**Films that contain yttrium: calculated surface energy, band gap and ionisation energy**

Below are 11 films that contain yttrium. For each one, SIESTA 5.4.2 calculations at the PBE level give the surface energy, band gap and ionisation energy shown.

```
crystal	crystal structure	film	surface energy (J/m²)	band gap (eV)	ionisation energy (eV)
YScN2(110)	P4/mmm	4.7 Å	0.987	0.38	2.57
Y2ScInN4(100)	I-4m2	9.6 Å	0.932	1.12	3.41
YF3(10-10)	P-3m1	17.0 Å	0.374	7.15	8.73
LaYO3(11-20)	P3m1	7.6 Å	1.122	3.31	3.96
YNbO4(001)	P2/c	5.3 Å	0.819	3.95	7.08
YScInN3(11-20)	P3m1	10.1 Å	1.961	1.01	3.41
YAl3N4(010)	Cm	6.6 Å	1.343	2.15	4.27
YInP2(11-20)	R-3m	4.0 Å	0.669	1.11	4.66
YTaPb2O6(010)	Amm2	9.3 Å	0.741	2.48	5.91
NaYO2(11-20)	R-3m	3.4 Å	1.169	3.01	4.08
YTaO4(001)	P2_1/c	7.5 Å	1.015	3.92	5.91
```

You can see a tendency for the ionisation energy to be higher where the band gap is larger. The tendency breaks for LaYO3(11-20) and YInP2(11-20). With 3.31 eV against 1.11 eV, the band gap of LaYO3(11-20) is larger, yet its ionisation energy (3.96 eV) is lower than that of YInP2(11-20) (4.66 eV). The mean band gap is 0.84 eV for the 3 crystals that contain scandium and 3.39 eV for the rest. The band gap ranges from 0.38 eV for YScN2(110) up to 7.15 eV for YF3(10-10).